A table of surface energy and mean nearest-neighbour distance for films that contain tellurium

Here we have 14 films that contain tellurium, and for each one the surface energy and mean nearest-neighbour distance were calculated with PET-OMat-S, using UPET 0.3.1.

| crystal | crystal structure | film | surface energy (J/m²) | mean nearest-neighbour distance (Å) |
|---|---|---|---|---|
| ZnCd4Te5(100) | Imm2 | 6.9 Å | 0.212 | 2.75 |
| RhTe2(100) | Pnnm | 8.1 Å | 0.761 | 2.58 |
| Na2Te(110) | antifluorite | 12.9 Å | 0.259 | 3.12 |
| SnPbTeS(11-20) | R3m | 4.4 Å | 0.128 | 2.76 |
| Mg2Zn3Te5(010) | R3m | 4.4 Å | 0.202 | 2.64 |
| NiTeSe(11-20) | P3m1 | 7.4 Å | 0.589 | 2.39 |
| FeSbTe(001) | P2_1/c | 5.9 Å | 0.494 | 2.60 |
| ZnHg2Te3(010) | Imm2 | 6.9 Å | 0.129 | 2.73 |
| MgSnTeC(11-20) | R3m | 5.8 Å | 0.137 | 2.17 |
| ZrGeTe4(110) | Cmc2_1 | 7.7 Å | 0.486 | 2.74 |
| Zn6TeSe3S2(100) | C2 | 6.0 Å | 0.372 | 2.37 |
| ZrTe(010) | Pnma | 5.6 Å | 0.833 | 2.85 |
| InTe(110) | rock salt | 6.7 Å | 0.276 | 3.08 |
| InCuTe2(110) | I-42d | 6.5 Å | 0.275 | 2.61 |

Sorting by surface energy leaves the mean nearest-neighbour distances scattered, so for this set there is no clear link between them. Of all the crystals here, the surface energy is highest for ZrTe(010) (0.833 J/m²) and lowest for SnPbTeS(11-20) (0.128 J/m²).